Calculations with PET-OMat-S, run in UPET, gave the Debye temperature, Young's modulus and elastic constant C12 of 6 crystals that contain gallium, which are listed in the table.

\begin{tabular}{lrrr}
\hline
crystal & elastic Debye temperature (K) & Young's modulus (GPa) & C12 (GPa) \\
\hline
Ta2GaC (R3m) & 393.45 & 270 & 113.59 \\
Ga4FeIr3 (Im-3m) & 341.53 & 219 & 153.49 \\
Mn3GaC (Pm-3m) & 495.27 & 210 & 73.67 \\
SrZn3Ga (I4mm) & 223.88 & 51 & 13.67 \\
SrAlGaS4 (P4/nbm) & 293.06 & 50 & 20.33 \\
Ga2SnTe (I-42d) & 203.28 & 49 & 28.29 \\
\hline
\end{tabular}

On the whole, the Young's modulus was higher where the elastic constant C12 was higher, although the tendency was not strict. Ga2SnTe did not follow this tendency. Its elastic constant C12 was higher than that of SrZn3Ga (28.29 GPa against 13.67 GPa), yet its Young's modulus was lower, at 49 GPa against 51 GPa. Of the crystals in the table, Ga4FeIr3 had the highest elastic constant C12, at 153.49 GPa, and SrZn3Ga the lowest elastic constant C12, at 13.67 GPa.